All the values in the table below come from calculations, not measurements: LDA in VASP was used to work out the band gap, ionisation energy and electron affinity of 11 films that contain sulfur. These calculations start from crystal structures that had been relaxed with another method, namely r2SCAN.

| crystal | crystal structure | film | band gap (eV) | ionisation energy (eV) | electron affinity (eV) |
|---|---|---|---|---|---|
| Lu2S3(0001) | R-3c | 9.0 Å | 2.340 | 7.20 | 4.86 |
| Ba2MgSO6(110) | Fm-3m | 11.0 Å | 1.165 | 5.26 | 4.09 |
| Hg2TeS(11-20) | R3m | 8.8 Å | 0.684 | 5.41 | 4.73 |
| KCSN(010) | Pbcm | 6.6 Å | 4.217 | 6.35 | 2.14 |
| Ag2S3(100) | Fdd2 | 12.0 Å | 0.947 | 5.64 | 4.69 |
| CdS(10-10) | wurtzite | 3.6 Å | 1.870 | 6.03 | 4.16 |
| KBiS2(11-20) | R-3m | 12.3 Å | 1.767 | 4.66 | 2.89 |
| Mg4Se3S(11-20) | P-6m2 | 11.1 Å | 2.039 | 5.55 | 3.51 |
| Ba2Li2CS(11-20) | P-6m2 | 8.3 Å | 0.151 | 2.42 | 2.27 |
| SrS(001) | rock salt | 17.9 Å | 2.278 | 4.78 | 2.51 |
| PbSO3(010) | P2_1/m | 10.6 Å | 2.992 | 6.43 | 3.44 |

The largest band gap in this table is that of KCSN(010), 4.217 eV, while the smallest is that of Ba2Li2CS(11-20), 0.151 eV. In most cases, a crystal whose ionisation energy is higher also has a larger band gap.

Not every pair follows this. The band gap of Ag2S3(100) (0.947 eV) is smaller than that of SrS(001) (2.278 eV), even though Ag2S3(100) has a higher ionisation energy, 5.64 eV against 4.78 eV. We see this again for Hg2TeS(11-20) and KBiS2(11-20). Here Hg2TeS(11-20) has the higher ionisation energy, 5.41 eV compared with 4.66 eV for KBiS2(11-20). Even so, its band gap is smaller, at 0.684 eV as opposed to 1.767 eV.